For 10 selenium vacancies, outward shift of the neighbours and maximum gap near the Fermi level were calculated with r2SCAN+D3(BJ)-ATM using the unnamed code. The results are listed below.

```
crystal,crystal structure,defect,mean outward shift of neighbours (Å),max. gap near the Fermi level (eV)
SrAgBiSe3,P2_1/m,"Se vacancy (next to 1 Ag, 2 Bi and 3 Sr), cell of 23 atoms",-0.11,1.37
Ga8Se5S3,P3m1,"Se vacancy (site 5 of 5), cell of 47 atoms",-0.35,0.77
W2Mo2TeSe7,P3m1,"Se vacancy (site 5 of 7), cell of 35 atoms",-0.08,0.62
WSeS,–,"Se vacancy, sheet, cell of 35 atoms",-0.04,1.35
Hf5Se9S,P3m1,"Se vacancy (site 3 of 9), cell of 44 atoms",0.33,0.49
Mo2SeS3,Pm,"Se vacancy, cell of 35 atoms",-0.02,0.54
Hf2SeS3,P3m1,"Se vacancy, cell of 23 atoms",0.00,1.12
Ga3InSeS3,P3m1,"Se vacancy, cell of 31 atoms",-0.18,0.49
WMo3Se8,P-6m2,"Se vacancy (site 4 of 4), cell of 47 atoms",-0.05,0.31
GaInSeS,P3m1,"Se vacancy (next to 3 Ga), cell of 31 atoms",-0.13,0.31
```

The 3 crystals that contain molybdenum have a mean maximum gap near the Fermi level of 0.49 eV. The others average 0.84 eV. Across these crystals, maximum gap near the Fermi level and outward shift of the neighbours vary without a clear connection.